The work function and mean nearest-neighbour distance of 12 films that contain lanthanum were calculated with PBEsol, using VASP, and are collected in the table.

| crystal | crystal structure | film | work function (eV) | mean nearest-neighbour distance (Å) |
|---|---|---|---|---|
| SrLaNi4Si4(100) | – | 8 Å, Sr at the surface | 3.70 | 2.405 |
| La2Ni3(110) | Cmce | 8.8 Å | 3.00 | 2.494 |
| LaSc2S3(110) | – | 11 Å, La at the surface | 2.19 | 2.557 |
| LaInRh2Sb(100) | I4mm | 4.4 Å | 4.06 | 2.581 |
| Sr3La2Si10(11-20) | – | 10 Å, La at the surface | 3.87 | 2.641 |
| LaGa2Au3(001) | – | 9 Å, La at the surface | 3.66 | 2.655 |
| LaGaSi(11-20) | – | 8 Å, Si at the surface | 3.90 | 2.697 |
| La2GdP3(001) | – | 8 Å, La at the surface | 3.20 | 2.827 |
| LaGaSb2(110) | C222_1 | 8.5 Å | 4.48 | 2.852 |
| LaScAu2(110) | – | 10 Å, Sc at the surface | 3.49 | 2.860 |
| LaMg2Ag4Pb(110) | – | 10 Å, Pb at the surface | 3.78 | 2.956 |
| LaAu(010) | Cmcm | 11.4 Å | 2.77 | 3.086 |

Of all the entries, LaAu(010) has the largest mean nearest-neighbour distance, at 3.086 Å. The smallest is that of SrLaNi4Si4(100), at 2.405 Å. No consistent trend connects the work function with the mean nearest-neighbour distance in the table.